We use UPET 0.3.1 with PET-OMat-S to calculate the substitution energy, change in volume per atom and distance to the site's neighbours of 7 point defects in crystals that contain copper. The table shows the results.

| crystal | crystal structure | defect | substitution energy (eV) | change in volume (%) | mean distance to neighbours (Å) |
|---|---|---|---|---|---|
| CuInS2 | I-42d | Nb-doped, cell of 32 atoms | 0.592 | -0.57 | 2.416 |
| Al4CuIr | R-3m | Fe-doped, cell of 24 atoms | 1.911 | -1.17 | 2.450 |
| Al5CuWMo | P4/mmm | Co-doped, cell of 32 atoms | -0.249 | -0.87 | 2.762 |
| Cu4SbAs | P4mm | P-doped, cell of 24 atoms | 0.123 | -0.93 | 2.591 |
| CuBC4N4 | P-43m | Ag-doped, cell of 40 atoms | 0.825 | 4.40 | 2.228 |
| CdCu2SiTe4 | I-42m | Bi-doped, cell of 32 atoms | 1.166 | 0.50 | 2.716 |
| ZnCu2GeS4 | I-4 | Si-doped, cell of 32 atoms | -0.763 | -0.91 | 2.173 |

For this set of crystals, knowing the distance to the site's neighbours tells us little about the substitution energy. These energies describe neutral defects, with atoms exchanged with the pure elements.